**Computed minimum direct gap and electron affinity for films with (11-20) faces**

For 15 films with (11-20) faces, the minimum direct gap and electron affinity were calculated with PW91, using SIESTA, and are collected in the table. The calculations were performed on structures relaxed in advance with PBEsol.

```
crystal,crystal structure,film,minimum direct gap (eV),electron affinity (eV)
ZnSnSbAs(11-20),R3m,10.6 Å,0.42,4.372
VGaC2(11-20),P6_3mc,8.3 Å,0.49,3.948
PtTeSe(11-20),P3m1,3.9 Å,0.74,4.100
GaIn2SbAs2(11-20),P3m1,8.6 Å,0.90,3.807
B2PN(11-20),R3m,8.7 Å,0.98,4.591
In2SbP(11-20),P3m1,4.4 Å,1.64,3.507
ScZnInO4(11-20),R3m,6.8 Å,1.96,3.433
AlInP2(11-20),R3m,4.0 Å,2.19,3.593
Si(11-20),P6_3/mmc,"5.7 Å, H-capped",2.45,3.051
AlBN2(11-20),R3m,8.5 Å,2.62,2.642
Al2PN(11-20),P3m1,3.5 Å,2.68,3.039
Mg3HgTe3S(11-20),P3m1,4.5 Å,2.76,2.857
MgSe(11-20),wurtzite,6.3 Å,3.00,2.990
KNaI2(11-20),R-3m,9.4 Å,3.69,1.554
Sc2O3(11-20),R3m,5.1 Å,3.85,1.907
```

- In general, the electron affinity is smaller where the minimum direct gap is larger.
- An exception is seen for B2PN(11-20) and VGaC2(11-20): B2PN(11-20) has the larger minimum direct gap of the two (0.98 eV against 0.49 eV), yet its electron affinity is larger (4.591 eV against 3.948 eV).
- Another exception is found for MgSe(11-20) and AlBN2(11-20). Although MgSe(11-20) has the larger minimum direct gap (3.00 eV against 2.62 eV), its electron affinity of 2.990 eV is larger than that of AlBN2(11-20) (2.642 eV).
- The electron affinity ranges from 1.554 eV for KNaI2(11-20) to 4.591 eV for B2PN(11-20).